The table lists the effective electron mass and band gap of 15 crystals that contain silicon, calculated with GLLB-SC in GPAW. Structural relaxation preceded the calculations and was carried out with r2SCAN. Unlike the other quantities, the mean atomic mass is obtained from the formula rather than from the calculations.

| crystal | structure | electron mass (mₑ) | band gap (eV) | mean atomic mass (u) |
|---|---|---|---|---|
| CaSiF6 | Fm-3m | 0.7 | 13.88 | 22.8 |
| SnSiO4 | I-4 | 0.7 | 6.50 | 35.1 |
| SnSiO4 | Pmma | 0.6 | 5.26 | 35.1 |
| SiGeO4 | Fmmm | 0.6 | 7.28 | 27.5 |
| SiO2 | P6_222 | 0.6 | 9.83 | 20.0 |
| SiGeO4 | F-43m | 0.5 | 7.71 | 27.5 |
| Y2SiGeO7 | Cm | 0.5 | 8.03 | 35.5 |
| ScInSiGeO7 | P1 | 0.5 | 6.16 | 33.9 |
| Si6SnC5 | P31m | 0.5 | 1.25 | 28.9 |
| Si2PbN4 | P2_1/m | 0.4 | 2.09 | 45.6 |
| CsRbSiI5Br | Imm2 | 0.4 | 1.16 | 106.8 |
| SiS2 | P6_222 | 0.4 | 3.63 | 30.7 |
| Si3Ge3N8 | C2 | 0.4 | 4.76 | 29.6 |
| SiGe5N8 | R-3m | 0.3 | 3.91 | 35.9 |
| Si14GeSn | P-42m | 0.3 | 0.62 | 36.5 |

The band gap of CaSiF6, 13.88 eV, is the largest band gap in the set. At the other end lies Si14GeSn, with 0.62 eV. Across the table, band gap and effective electron mass tend to increase together: crystals with a larger band gap mostly have a larger effective electron mass. Comparing Si3Ge3N8 with Si6SnC5 gives a counterexample. The band gap of Si3Ge3N8 (4.76 eV) exceeds that of Si6SnC5 (1.25 eV), while the effective electron mass of Si3Ge3N8 (0.4 mₑ) is smaller than that of Si6SnC5 (0.5 mₑ). Averaged over the 7 crystals that contain oxygen, the band gap is 7.25 eV. For the remaining crystals, the mean is 3.91 eV.